This table collects 6 crystals of space group C222_1. Their band gaps were calculated with VASP 6.6.1 at the SCAN level. Structure relaxation was done in an earlier step, using PBEsol. Keep in mind that the mean atomic mass comes from the chemical formula, not from the calculations.

| crystal | mean atomic mass (u) | band gap (eV) |
|---|---|---|
| AlIn2Sb3 | 104 | 0.4 |
| TlFeNiTeS | 96 | 0.0 |
| CsCuCl3 | 61 | 0.4 |
| Na2ZnGeO4 | 31 | 3.1 |
| SiGeO4 | 27 | 5.0 |
| SiO2 | 20 | 6.2 |

Of all entries, TlFeNiTeS has the smallest band gap and SiO2 the largest, at 0.0 eV and 6.2 eV respectively. There is a general trend in the table for the mean atomic mass to be lower where the band gap is larger. One exception is AlIn2Sb3. Its band gap is larger than that of TlFeNiTeS (0.4 eV against 0.0 eV), yet its mean atomic mass is higher (104 u against 96 u). If you split the table, the 3 crystals that contain oxygen come to a mean band gap of 4.8 eV, compared with 0.3 eV for the rest.